Calculated minimum direct gaps of crystals of four elements

These are calculated values, not measured ones: minimum direct gaps for 11 crystals of four elements, computed with M06-SX using VASP 6.6.1. These runs start from structures that had already been relaxed with r2SCAN. The mean atomic mass is given by the composition, so it does not come out of the calculations.

| crystal | structure | mean atomic mass (u) | minimum direct gap (eV) |
|---|---|---|---|
| Al4SeC2S | I-4 | 30 | 2.4 |
| Al3CuP2Se2 | P-4m2 | 46 | 2.1 |
| Zn3HgTe2Se2 | P3m1 | 101 | 0.5 |
| GaBAsP | R3m | 47 | 1.2 |
| ZnCdGe2P4 | I-4 | 56 | 2.0 |
| MgZn3Te2Se2 | P3m1 | 79 | 1.5 |
| Be2SiSnP4 | I-4 | 36 | 1.9 |
| In3AgP2Se2 | P-4m2 | 84 | 1.0 |
| Zn3CdTe2Se2 | P3m1 | 90 | 0.9 |
| Al2Au2SeS3 | C2 | 78 | 3.4 |
| Be2AlCuS4 | I-42m | 30 | 3.8 |

The minimum direct gap and the mean atomic mass tend to move in opposite directions in this table. An exception to this is Al2Au2SeS3 compared with Be2SiSnP4. Its minimum direct gap is larger (3.4 eV against 1.9 eV), and still its mean atomic mass (78 u) is higher than that of Be2SiSnP4 (36 u). Be2AlCuS4 has the largest minimum direct gap in the table at 3.8 eV, and Zn3HgTe2Se2 the smallest minimum direct gap at 0.5 eV. Averaged over the 3 entries that contain sulfur, the minimum direct gap is 3.2 eV. The remaining crystals average 1.4 eV.